Here we have 8 crystals of three elements, and the table gives their band gaps as we calculate them with PBE0 in VASP. We don't relax the structures in these runs. That step uses PBE, a different method, and happens first. We work out the mean atomic mass from the formula, so it isn't a result of the calculations.

```json
[
  {"crystal": "HfPtSn", "structure": "half-Heusler", "band gap (eV)": 1.9, "mean atomic mass (u)": 164.1},
  {"crystal": "AlInO3", "structure": "R32", "band gap (eV)": 4.7, "mean atomic mass (u)": 38.0},
  {"crystal": "PbTiO3", "structure": "Amm2", "band gap (eV)": 4.1, "mean atomic mass (u)": 60.6},
  {"crystal": "MgZnTe2", "structure": "P-4m2", "band gap (eV)": 3.0, "mean atomic mass (u)": 86.2},
  {"crystal": "TiSi3O8", "structure": "P-4", "band gap (eV)": 6.9, "mean atomic mass (u)": 21.7},
  {"crystal": "HfTi2O6", "structure": "C222", "band gap (eV)": 6.1, "mean atomic mass (u)": 41.1},
  {"crystal": "MgZn2O3", "structure": "P6_3mc", "band gap (eV)": 3.7, "mean atomic mass (u)": 33.8},
  {"crystal": "ScInN2", "structure": "P3m1", "band gap (eV)": 3.1, "mean atomic mass (u)": 46.9}
]
```

- Mean atomic mass and band gap tend to pull in opposite directions here: a higher mean atomic mass usually comes with a smaller band gap.
- One exception shows up with HfTi2O6 and MgZn2O3: HfTi2O6 has the higher mean atomic mass (41.1 u against 33.8 u), and still its band gap is larger, 6.1 eV against 3.7 eV.
- The band gap runs from 1.9 eV for HfPtSn up to 6.9 eV for TiSi3O8.